Computed values: band gap, density and formation energy of crystals that contain fluorine

Each row is one of 8 crystals that contain fluorine. The band gap, density and formation energy come from calculations with PBE. The program was VASP. PBE tends to overestimate volumes slightly. This makes the densities slightly too low.

```
crystal	structure	band gap (eV)	density (g/cm³)	formation energy (eV/atom)
NaTeH6O6F	R3	3.592	3.08	-1.23
LaScF6	P-3m1	5.097	4.05	-3.92
Li2BiAsF12	P-1	2.778	3.93	-2.27
BaCdSbF	P4/nmm	0.307	6.09	-1.82
LiAgF3	R3c	0.000	4.32	-1.83
AlF3	ReO3 type	7.408	2.89	-3.54
MnCoF4	Cmm2	0.645	4.12	-2.05
Ti2Ni2As3F3	R3	0.000	4.19	-1.20
```

Crystals with a larger band gap tend to have a lower density. The rule is not strict. BaCdSbF is an exception. Its band gap is larger than that of Ti2Ni2As3F3 (0.307 eV against 0.000 eV). Yet its density is higher: 6.09 g/cm³ against 4.19 g/cm³. BaCdSbF has the highest density in the table, at 6.09 g/cm³. AlF3 has the lowest density, at 2.89 g/cm³.